### Crystals that contain tellurium: minimum direct gap, density and volume per atom

For 12 crystals that contain tellurium we calculated minimum direct gap, density and volume per atom with rVV10, using the unnamed code, and collected the results in the table. The column for mean atomic mass is taken from the formula, not from the calculations.

```
crystal,minimum direct gap (eV),density (g/cm³),volume per atom (Å³),mean atomic mass (u)
TeH4CN2 (P2_12_12),1.77,2.55,14.0,21.5
MoTeS (Cm),1.12,6.21,22.8,85.2
Sc2GeTe4 (R-3m),1.05,5.30,30.1,96.1
MoTe2 (P6_3mc),0.95,7.24,26.8,117.0
Mo2Te3S (Cm),0.90,6.79,24.7,101.1
W4Te7Se (Pm),0.78,9.09,26.0,142.3
MoTe4Br (P-1),0.71,6.08,31.2,114.4
Ge4Sn4Te9S3 (P1),0.42,5.15,32.4,100.5
ScInTe3 (Cmc2_1),0.41,5.32,33.9,108.5
SbTeS2 (P1),0.34,4.59,28.4,78.4
As2Te2Se (R-3m),0.25,5.76,27.9,96.8
Bi5SbTe9 (Cm),0.19,7.15,35.8,154.3
```

- Of all entries, Bi5SbTe9 has the largest volume per atom (35.8 Å³) and TeH4CN2 the smallest volume per atom (14.0 Å³).
- Crystals with a larger volume per atom mostly have a smaller minimum direct gap.
- The tendency does not hold for Sc2GeTe4 and W4Te7Se. The volume per atom of Sc2GeTe4 is larger, at 30.1 Å³ against 26.0 Å³, but its minimum direct gap is larger: 1.05 eV against 0.78 eV.
- Likewise, MoTe4Br has a larger volume per atom than As2Te2Se (31.2 Å³ and 27.9 Å³), but the minimum direct gap of MoTe4Br is larger, at 0.71 eV for MoTe4Br against 0.25 eV for As2Te2Se.